For 13 gallium vacancies I calculated the outward shift of the neighbours, maximum shift of a host atom and defect formation energy with PBEsol, using the unnamed code. The results are in the table.

| crystal | crystal structure | defect | mean outward shift of neighbours (Å) | max. shift of a host atom (Å) | defect formation energy (eV) |
|---|---|---|---|---|---|
| NaLiGa8 | C2/m | Ga vacancy (site 4 of 4), cell of 29 atoms | -0.2 | 0.52 | 0.708 |
| Ga2FeTe4 | P-42m | Ga vacancy, cell of 27 atoms | -0.5 | 0.66 | 1.398 |
| AlGa2InSb4 | Pmm2 | Ga vacancy (site 2 of 2), −1.6% biaxial strain in the (001) plane, cell of 31 atoms | -0.4 | 0.48 | 1.843 |
| Ga5Sb4As | R3m | Ga vacancy (site 1 of 5), cell of 29 atoms | -0.4 | 0.40 | 1.912 |
| Al4GaSb5 | R3m | Ga vacancy, cell of 39 atoms | -0.3 | 0.43 | 2.245 |
| GaInAsN | R3m | Ga vacancy, cell of 27 atoms | 0.0 | 0.48 | 2.471 |
| GaCuO2 | Pna2_1 | Ga vacancy, cell of 31 atoms | 0.5 | 1.18 | 3.058 |
| Zn3Ga2Se6 | R3 | Ga vacancy (site 2 of 2), cell of 43 atoms | -0.2 | 0.25 | 4.123 |
| Ga2O3 | R-3c | Ga vacancy, cell of 39 atoms | 0.2 | 0.25 | 4.513 |
| Ga5PN4 | R3m | Ga vacancy (site 2 of 5), cell of 29 atoms | 0.3 | 0.28 | 5.792 |
| GaInN2 | P3m1 | Ga vacancy (site 1 of 3), cell of 35 atoms | 0.4 | 0.40 | 7.219 |
| GaAlN2 | Cm | Ga vacancy, −1% biaxial strain in the (11-20) plane, cell of 31 atoms | 0.1 | 0.15 | 7.683 |
| AlGa2InO6 | Cm | Ga vacancy (6-fold site), cell of 29 atoms | 0.3 | 0.65 | 9.096 |

There was a general tendency for a larger outward shift of the neighbours to go with a higher defect formation energy. One exception was the Ga vacancy in GaCuO2: its outward shift of the neighbours was larger than that of the Ga vacancy in GaAlN2 (0.5 Å against 0.1 Å), yet its defect formation energy was lower (3.058 eV against 7.683 eV). All defects were treated as neutral, with energies referenced to exchanging atoms with the pure elements.